### Films that contain lead: work function and density of states near the Fermi level

The work function and density of states near the Fermi level given here for 9 films that contain lead are computed values. They come from r2SCAN calculations carried out with VASP. Structural relaxation was done separately, using PBE.

```
crystal	crystal structure	film	work function (eV)	DOS within 0.2 eV of the Fermi level (states/eV per atom)
RhPb2(101)	I4/mcm	4.5 Å	4.1	0.764
WPb2(0001)	P6_222	12.7 Å	4.2	0.665
Au3Sn8Pb4(001)	–	10 Å, Pb at the surface	4.0	0.458
Pt3PbSb2(10-10)	–	11 Å, Pb at the surface	3.9	0.451
AgPb(110)	CsCl type	15.5 Å	4.1	0.450
Y3Ga4Pb2(11-20)	–	13 Å, Pb at the surface	4.0	0.415
CaTiBePb2(100)	P4/nmm	6.7 Å	3.8	0.401
Na2CdPb(110)	F-43m	8.0 Å	3.0	0.398
Na3HgPb2(001)	–	8 Å, Pb at the surface	3.4	0.353
```

Sorting by density of states near the Fermi level roughly sorts the crystals by work function as well. Where the density of states near the Fermi level is higher, the work function is usually larger. The trend does not hold for Au3Sn8Pb4(001) and AgPb(110). Au3Sn8Pb4(001) has a higher density of states near the Fermi level than AgPb(110) (0.458 states/eV per atom and 0.450 states/eV per atom). Its work function of 4.0 eV is still smaller than the 4.1 eV of AgPb(110). Of all crystals listed, WPb2(0001) has the largest work function (4.2 eV). Na2CdPb(110) has the smallest work function (3.0 eV).